Crystals of space group P3m1: band gaps

The values below are calculated, not measured. They give the band gaps of 10 crystals of space group P3m1, from rev-vdW-DF2 runs in Quantum ESPRESSO. We did not relax the structures again. They had been relaxed with PBE before. The calculations do not give the mean atomic mass. We obtain it from the formula.

```
crystal,mean atomic mass (u),band gap (eV)
TaWPC,101.94,0.0
TaWCN,97.70,0.0
TaC,96.48,0.0
Si2Pb,87.79,0.0
In2PN,68.66,0.0
LuAlO3,49.99,2.9
Zn5CdO6,44.61,0.2
Ga3AlN4,36.52,2.1
SiC,20.05,2.0
B2PN,16.65,0.5
```

The band gap averages 0.0 eV over the 3 crystals that contain tantalum. Over the other crystals it averages 1.1 eV. In most cases, a crystal with a higher mean atomic mass has a smaller band gap. This is a tendency, not a law. B2PN and LuAlO3 are a counterexample. With 49.99 u against 16.65 u, LuAlO3 has the higher mean atomic mass. But its band gap is larger: 2.9 eV, against 0.5 eV for B2PN.